The table lists the band gap and formation energy of 17 crystals of space group C2/m that contain chlorine, calculated with PBE+D3(BJ) in VASP 6.6.1. The column of mean atomic mass is taken from the formula of each crystal.

```
crystal       band gap (eV)  formation energy (eV/atom)  mean atomic mass (u)
CaMg2Cl6               5.10                     -2.1585                    33
Mg2BrCl3               5.19                     -1.9271                    39
ZnCu2Cl6               0.00                     -0.7229                    45
GaCuCl4                0.73                     -0.8751                    46
AlAgCl4                2.95                     -1.2039                    46
NbCl4                  0.97                     -1.3889                    47
CaCdCl4                3.78                     -1.8482                    49
NbSbCl8                0.00                     -0.9941                    50
ZnCd3Cl8               3.52                     -1.1749                    57
NbBiCl8                0.54                     -1.1495                    59
InAgCl4                1.80                     -0.9630                    61
NaBiCl4                2.71                     -1.3686                    62
Zn3Bi2S2Cl8            2.69                     -0.9658                    64
CuBiCl4                0.66                     -0.7818                    69
AgBiCl4                1.67                     -0.8654                    76
Sc2Bi2As3Cl3           0.00                     -0.9791                    84
Bi4AsTe4Cl             0.00                     -0.2544                   146
```

A larger band gap mostly goes with a lower formation energy. Compared with NbSbCl8, AgBiCl4 has the larger band gap (1.67 eV against 0.00 eV) and still the higher formation energy (-0.8654 eV/atom against -0.9941 eV/atom). Averaged over the 3 crystals that contain copper, the band gap is 0.46 eV, against 2.21 eV for the rest. Calculations of this kind do not show whether all of these crystals can be made, and some exist only on paper.